Table of band gap, mean nearest-neighbour distance and density for crystals that contain oxygen

The table lists band gap, mean nearest-neighbour distance and density for 14 crystals that contain oxygen, calculated with revTPSS in VASP.

| crystal | structure | band gap (eV) | mean nearest-neighbour distance (Å) | density (g/cm³) |
|---|---|---|---|---|
| NbAlO4 | P-4m2 | 2.3 | 1.908 | 5.156 |
| SrTiO3 | P6_3/mmc | 1.9 | 2.097 | 4.866 |
| AlGaO3 | cubic perovskite | 0.0 | 1.970 | 4.991 |
| SiO2 | P4_12_12 | 5.9 | 1.622 | 2.158 |
| BaAl2SnO6 | P4/mmm | 0.0 | 2.013 | 6.275 |
| BaPbO3 | cubic perovskite | 0.0 | 2.343 | 8.040 |
| CaO | rock salt | 3.7 | 2.414 | 3.311 |
| Mg2GeO4 | spinel | 3.3 | 1.873 | 4.335 |
| TaAgO3 | R-3c | 1.8 | 2.082 | 9.179 |
| As2O3 | P-3m1 | 0.7 | 2.115 | 5.691 |
| Ag2O | Pn-3m | 0.0 | 2.057 | 7.181 |
| SrNbO3 | cubic perovskite | 0.0 | 2.192 | 5.721 |
| ScAlO3 | cubic perovskite | 1.5 | 1.961 | 4.188 |
| NdO | zinc blende | 0.0 | 2.375 | 6.450 |

Crystals with a larger band gap tend to have a lower density. The tendency does not hold in every case. Compare TaAgO3 and AlGaO3: the former has the larger band gap (1.8 eV against 0.0 eV), but its density is higher (9.179 g/cm³ against 4.991 g/cm³).